The values in the table were obtained from PBEsol calculations in VASP 6.6.1 and cover the elastic constant C33, linear thermal expansion coefficient at 300 K and band gap of 15 crystals of space group I-42d.

```
crystal,C33 (GPa),linear thermal expansion at 300 K (×10⁻⁶/K),band gap (eV)
BeSnSb2,80.9,5.48,0.000
ZnSnSb2,69.5,5.71,0.000
Cd2TeSe,57.8,4.22,0.501
GaAlSb2,80.8,4.65,0.728
LiTlSe2,45.3,7.66,0.847
ZnSiAs2,113.2,5.47,1.031
AlAgTe2,62.7,5.46,1.096
Ga2AsP,122.2,5.22,1.108
CuBSe2,139.7,7.90,1.356
Al2AsP,117.5,2.97,1.361
GaAlP2,131.0,3.52,1.469
LiGaTe2,41.5,9.25,1.680
LiAlTe2,40.6,8.92,2.240
Mg2TeS,56.1,3.90,2.387
CO2,302.6,4.05,7.552
```

The linear thermal expansion coefficient at 300 K did not follow the band gap in any clear way across these crystals. A mean band gap of 0.243 eV was found for the 3 crystals that contain antimony, and one of 1.886 eV for all others.